Below, the distance to the site's neighbours and change in volume per atom are listed for 12 lead-doped crystals. These values were obtained from calculations with PET-OMat-S+D3(BJ) in UPET 0.3.1.

\begin{tabular}{lrrrr}
\hline
crystal & crystal structure & defect & mean distance to neighbours (Å) & change in volume (\%) \\
\hline
Na3Li2ReO6 & C2 & Pb-doped, cell of 36 atoms & 2.44 & 4.12 \\
In3AgP2Te2 & P-4m2 & Pb-doped, cell of 32 atoms & 2.84 & 1.24 \\
Al2GaInO6 & Cm & Pb-doped, cell of 40 atoms & 2.12 & 0.30 \\
ScAlGa2N4 & Pm & Pb-doped, cell of 32 atoms & 2.18 & 1.55 \\
InN & zinc blende & Pb-doped, cell of 32 atoms & 2.22 & 1.10 \\
SrF2 & I4/mmm & Pb-doped, −2.25\% biaxial strain in the (001) plane, cell of 24 atoms & 2.53 & 0.64 \\
La2AgIrSb2 & R3m & Pb-doped, cell of 24 atoms & 3.21 & 3.35 \\
In2O3 & R3m & Pb-doped, cell of 35 atoms & 2.15 & 1.25 \\
Al3GaO6 & R3 & Pb-doped, cell of 40 atoms & 2.27 & 3.36 \\
Ga2SnI6 & R3 & Pb-doped, cell of 36 atoms & 3.26 & 0.41 \\
Al4SeS3 & P3m1 & Pb-doped, cell of 32 atoms & 2.92 & 0.09 \\
Sc2AlGaO6 & R3 & Pb-doped, cell of 40 atoms & 2.24 & 5.44 \\
\hline
\end{tabular}

No clear tendency is found when the distance to the site's neighbours is compared with the change in volume per atom in this set. A mean change in volume per atom of 2.89 % is found for the 5 crystals that contain oxygen, compared with 1.20 % for the rest. The change in volume per atom is almost equal for Pb-doped La2AgIrSb2 (3.35 %) and Pb-doped Al3GaO6 (3.36 %), whereas the distance to the site's neighbours differs clearly, at 3.21 Å against 2.27 Å.